This table contains 14 films that contain sulfur and their band gap and ionisation energy, each calculated with PBEsol+D3(BJ) in GPAW 26.7.0. All structures were relaxed with PBE before these calculations.

```
crystal           crystal structure                    film  band gap (eV)  ionisation energy (eV)
SiS2(110)                     I-42d                  14.0 Å           2.44                     6.8
MgZnSeS(11-20)                 P3m1                   8.1 Å           2.52                     6.2
ZnCdSeS(11-20)                 P3m1                   4.1 Å           2.46                     6.2
Zn2SeS(11-20)                  P3m1                   7.9 Å           2.22                     6.0
Cd2SeS(11-20)                  P3m1                   8.6 Å           1.61                     6.0
Zn2CdS3(100)                  I-4m2                   5.9 Å           1.97                     5.9
ZnHg2SeS2(11-20)               P3m1                   8.3 Å           0.99                     5.7
Hg3TeS2(110)                      –   7 Å, S at the surface           0.36                     5.6
CdHgTeS(11-20)                 P3m1                   8.9 Å           1.07                     5.6
Cd3Te2S(10-10)                    –  12 Å, S at the surface           0.89                     5.6
Cd5Te3S2(110)                     –  12 Å, S at the surface           0.81                     5.5
Cd3TeSeS(100)                  Imm2                   4.4 Å           1.77                     5.4
BaSeS(010)                       Cc                   9.8 Å           1.23                     4.4
Si2SO3(100)                       –   8 Å, S at the surface           0.59                     4.4
```

The band gap is mostly larger where the ionisation energy is higher, though not in every case. Hg3TeS2(110) and BaSeS(010) run against this tendency: Hg3TeS2(110) has the higher ionisation energy (5.6 eV against 4.4 eV), yet its band gap is smaller (0.36 eV against 1.23 eV).